**Volume per atom, degree of spin polarisation near the Fermi level and band gap for a set of crystals that contain barium**

This table gives the volume per atom, degree of spin polarisation near the Fermi level and band gap of 6 crystals that contain barium. The figures were calculated, using PBEsol within Quantum ESPRESSO. The mean atomic mass in the table is not a calculated result. It follows directly from the chemical formula. Keep in mind that PBEsol usually underestimates band gaps compared with measurement. Bear in mind that such calculations say nothing about whether each of these crystals can be made. Some are known only on paper.

```
crystal	volume per atom (Å³)	degree of spin polarisation (%)	mean atomic mass (u)	band gap (eV)
BaSrZrVO6 (F-43m)	12.88	87.5	46	0.0
BaHfFe2O6 (P4/mmm)	10.63	61.9	52	0.0
Ba2Co2S2OF2 (I4/mmm)	16.77	52.5	57	0.0
Ba2SrIrO6 (Fm-3m)	15.49	30.5	65	0.0
Ba2NiMoSe6 (Fm-3m)	23.78	19.3	90	0.0
BaFe2PbO6 (P4/mmm)	11.54	12.0	55	0.0
```

As a general trend, a crystal with a higher mean atomic mass tends to have a larger volume per atom too. The trend does not hold for BaHfFe2O6 and BaSrZrVO6. Although the mean atomic mass of BaHfFe2O6 is higher (52 u against 46 u), its volume per atom of 10.63 Å³ is smaller than the 12.88 Å³ of BaSrZrVO6. The largest volume per atom in the table belongs to Ba2NiMoSe6, at 23.78 Å³, and the smallest to BaHfFe2O6, at 10.63 Å³.